Here we collect 12 point defects in crystals that contain oxygen and their maximum gap near the Fermi level, substitution energy and distance to the site's neighbours. Every value was calculated with PBEsol, using VASP.

```
crystal     crystal structure                      defect  max. gap near the Fermi level (eV)  substitution energy (eV)  mean distance to neighbours (Å)
CO2                    P3_121  Ge-doped, cell of 27 atoms                                 5.2                      -2.0                             1.73
MgZnSiO4           I2_12_12_1  Al-doped, cell of 28 atoms                                 3.1                      -1.1                             1.79
LiNbO3                    R3c  Ga-doped, cell of 40 atoms                                 3.0                       7.9                             1.98
BaSnO3       cubic perovskite  Ti-doped, cell of 40 atoms                                 1.5                      -4.6                             2.00
Ba2HfPbO6               Fm-3m  Ta-doped, cell of 40 atoms                                 2.2                      -6.4                             2.02
Mg2TiSiO6                  R3   B-doped, cell of 40 atoms                                 3.4                       3.8                             2.13
NaLaZr2O6                Imm2   N-doped, cell of 30 atoms                                 2.4                       5.4                             2.14
Ba3ZrTi2O9               Cmm2   F-doped, cell of 30 atoms                                 2.3                      -0.2                             2.18
NaScO2               I4_1/amd  Lu-doped, cell of 32 atoms                                 3.4                       0.1                             2.24
Zr3HfO8                 P-4m2   Y-doped, cell of 48 atoms                                 4.2                       2.3                             2.24
YTaO4                    P2_1   N-doped, cell of 24 atoms                                 2.2                       5.1                             2.34
Sr2ZrHfO6                I4/m  La-doped, cell of 30 atoms                                 3.9                       0.7                             2.68
```

The maximum gap near the Fermi level ranges from 1.5 eV for Ti-doped BaSnO3 up to 5.2 eV for Ge-doped CO2. Sorting by substitution energy does not bring the maximum gap near the Fermi level into any recognisable order. The mean maximum gap near the Fermi level is 2.0 eV for the 3 crystals that contain barium and 3.4 eV for all other crystals in the table.